### Data brief: effective electron mass and band gap of crystals that contain caesium

The effective electron mass and band gap of 14 crystals that contain caesium were computed at the LDA level with VASP. The table below gives the results. Structure relaxation had been done earlier with PBEsol. Mean atomic masses were taken from the chemical formulas, not from the calculations.

| crystal | structure | mean atomic mass (u) | electron mass (mₑ) | band gap (eV) |
|---|---|---|---|---|
| Cs4ZnCl6 | Im-3m | 73.6 | 0.479 | 3.644 |
| CsRbSnCl6 | F-43m | 61.1 | 0.485 | 2.401 |
| CsRbSnCl6 | R-3m | 61.1 | 0.482 | 2.393 |
| CsKPdF6 | F-43m | 43.6 | 2.550 | 2.166 |
| Cs2AlCuCl6 | P-3m1 | 56.9 | 0.436 | 2.153 |
| Cs2PdF6 | Fm-3m | 54.0 | 3.018 | 2.140 |
| Cs2ScCuCl6 | P-3m1 | 58.7 | 1.484 | 1.753 |
| Cs2Pb2BrCl5 | I4/mmm | 93.7 | 0.216 | 1.569 |
| Cs3KPb2O6 | Pm | 79.0 | 0.426 | 1.438 |
| Cs2Pb2Br3Cl3 | Fmmm | 102.6 | 0.190 | 1.403 |
| CsKPbO3 | P2_1/m | 71.2 | 0.428 | 1.310 |
| CsK3Pb2O6 | Pm | 63.4 | 0.423 | 1.278 |
| Cs2InCuCl6 | P-3m1 | 65.7 | 0.594 | 1.003 |
| Cs2GaCuCl6 | P-3m1 | 61.2 | 0.739 | 0.793 |

Crystals with a larger effective electron mass mostly had a lower mean atomic mass. Against this, Cs2InCuCl6 had a larger effective electron mass than Cs2AlCuCl6 (0.594 mₑ and 0.436 mₑ), while its mean atomic mass was higher (65.7 u and 56.9 u). For the 5 entries that contain lead, the mean effective electron mass came to 0.337 mₑ. For the others it came to 1.141 mₑ. Down one group of the periodic table, the effective electron mass changed without a steady trend: Cs2AlCuCl6 0.436 mₑ, Cs2GaCuCl6 0.739 mₑ, Cs2InCuCl6 0.594 mₑ.